**Table: mean nearest-neighbour distances for crystals that contain antimony**

For 12 crystals that contain antimony, the mean nearest-neighbour distances were computed with PW91 in GPAW. The table shows them. The mean atomic mass is not an output of the calculations but is fixed by the formula.

```
crystal          structure  mean atomic mass (u)  mean nearest-neighbour distance (Å)
ScGeSbTe4            I-4m2                107.11                               2.9535
YPtSb         half-Heusler                135.25                               2.8627
In4SbAs3             P-43m                100.73                               2.7078
AlGa2Sb3              P3m1                 88.62                               2.6855
Nb6GaSb               Pm-3                 93.61                               2.6854
In4SbAsP2            P-4m2                 89.74                               2.6409
Ga2SbAs             Pmc2_1                 84.03                               2.5462
LiSbS2              P2_1/m                 48.21                               2.5230
Al4Sb2AsP               Pm                 57.17                               2.4878
Ga2SbP              Pmc2_1                 73.05                               2.4754
Ga5InSb2AsP3            Pm                 72.90                               2.4696
Ga5InSbAs2P3            Pm                 69.00                               2.4524
```

As a tendency, a larger mean nearest-neighbour distance goes with a higher mean atomic mass. Compare LiSbS2 with Ga5InSb2AsP3: mean nearest-neighbour distance 2.5230 Å against 2.4696 Å, mean atomic mass 48.21 u against 72.90 u. The mean nearest-neighbour distance of LiSbS2 is larger, and still its mean atomic mass is lower. ScGeSbTe4 has the largest mean nearest-neighbour distance in the table (2.9535 Å). The smallest mean nearest-neighbour distance belongs to Ga5InSbAs2P3 (2.4524 Å).